Calculated values of minimum optical phonon frequency and maximum zone-centre phonon frequency without LO shift follow for 11 crystals that contain oxygen. Method: PET-OMat-S. Program: UPET. Mean atomic mass is included for reference. It is derived from the formula alone.

| crystal | structure | mean atomic mass (u) | min. optical phonon at Γ (cm⁻¹) | max. phonon at Γ, no LO shift (cm⁻¹) |
|---|---|---|---|---|
| LiTiC2O6 | R32 | 17 | 87.59 | 1374.46 |
| LiMnC2O6 | R32 | 18 | −224.10 | 1369.58 |
| RbAlC2O6 | R-3 | 23 | 86.56 | 1407.64 |
| NbPO5 | P4/nmm | 29 | −27.63 | 1129.20 |
| AlFeAs2O6 | R3m | 33 | 70.25 | 755.80 |
| CsClO4 | F-43m | 39 | −39.10 | 1011.39 |
| HfMnNi2O6 | R3 | 45 | 149.39 | 655.16 |
| Zr2HfVO8 | I-42m | 45 | 82.48 | 708.51 |
| HfSiO4 | C2/m | 45 | −72.99 | 823.48 |
| La2MnCoO6 | Fm-3m | 49 | −207.22 | 786.59 |
| KBaTa2O6 | Fm-3m | 63 | 123.61 | 793.54 |

Sorting by mean atomic mass roughly reverses the order by maximum zone-centre phonon frequency without LO shift. A higher mean atomic mass mostly means a lower maximum zone-centre phonon frequency without LO shift. The trend fails for HfSiO4 and AlFeAs2O6. Of the two, HfSiO4 has the higher mean atomic mass, at 45 u against 33 u. Yet its maximum zone-centre phonon frequency without LO shift of 823.48 cm⁻¹ is higher than the 755.80 cm⁻¹ of AlFeAs2O6.

Compare also KBaTa2O6 with HfMnNi2O6. The mean atomic mass is higher for KBaTa2O6 (63 u) than for HfMnNi2O6 (45 u). The maximum zone-centre phonon frequency without LO shift does not follow. It is higher for KBaTa2O6 (793.54 cm⁻¹) than for HfMnNi2O6 (655.16 cm⁻¹). RbAlC2O6 has the highest maximum zone-centre phonon frequency without LO shift in the table, at 1407.64 cm⁻¹. HfMnNi2O6 has the lowest, at 655.16 cm⁻¹. The table lists imaginary frequencies as negative numbers. If one appears, the structure is not stable in this form.